The following table summarizes calculated electron affinity and band gap for 10 films with (110) faces. The calculations employed PW91 as implemented in PySCF 2.15.1. All calculations were performed on structures previously relaxed at the PBEsol level.

```
crystal	crystal structure	film	electron affinity (eV)	band gap (eV)
HgS(110)	zinc blende	12.5 Å	4.9	0.517
HgTe(110)	zinc blende	9.2 Å	4.2	0.674
SnS(110)	rock salt	12.2 Å	3.8	0.589
CdS(110)	zinc blende	6.2 Å	4.0	1.852
Cd2SeS(110)	–	9 Å, S at the surface	4.4	1.463
AlP(110)	zinc blende	5.8 Å	5.2	0.374
CdSe(110)	–	9 Å, Se at the surface	4.2	1.479
AlAgS2(110)	I-42d	8.0 Å	4.0	2.100
BaS(110)	–	11 Å, Ba at the surface	2.0	1.640
BN(110)	zinc blende	3.8 Å	5.8	0.554
```

The band gap ranges from 0.374 eV for AlP(110) to 2.100 eV for AlAgS2(110). The data indicate an inverse tendency: where the band gap is larger, the electron affinity is mostly smaller.

This tendency is not without exceptions. Although CdSe(110) has the larger band gap (1.479 eV against 0.589 eV for SnS(110)), its electron affinity of 4.2 eV is larger than that of SnS(110), 3.8 eV. Similarly, AlAgS2(110) and BaS(110) depart from the trend: although the band gap of AlAgS2(110) is larger (2.100 eV compared with 1.640 eV), its electron affinity is larger (4.0 eV versus 2.0 eV). Averaged over the 3 crystals that contain cadmium, the band gap is 1.598 eV. The other crystals average 0.921 eV.